# Elastic constant C13 and maximum zone-centre phonon frequency without LO shift for a set of crystals that contain tantalum

This table covers 10 crystals that contain tantalum. The columns give elastic constant C13 and maximum zone-centre phonon frequency without LO shift, calculated with PET-OMAD-S using UPET 0.3.1.

| crystal | structure | C13 (GPa) | max. phonon at Γ, no LO shift (cm⁻¹) |
|---|---|---|---|
| LiTaSe3 | R-3c | 45 | 335.23 |
| Hf4Ta5NbSi6 | P3 | 80 | 407.87 |
| TaAs | I4_1md | 127 | 263.70 |
| TaNbC2 | P4/mmm | 133 | 606.24 |
| TaNb3Si2C6 | P3m1 | 137 | 789.09 |
| TaNb2WGe4 | R3m | 137 | 258.73 |
| Ta2Rh | I4/mcm | 154 | 308.40 |
| TaWB2 | R-3m | 187 | 689.32 |
| Ta5W4Mo | P4/mmm | 188 | 218.95 |
| TaNb5CN5 | P3m1 | 233 | 671.81 |

Between the maximum zone-centre phonon frequency without LO shift and the elastic constant C13, this table shows no clear connection.

These results do not tell us whether every crystal here can be made. Some of them exist only on paper.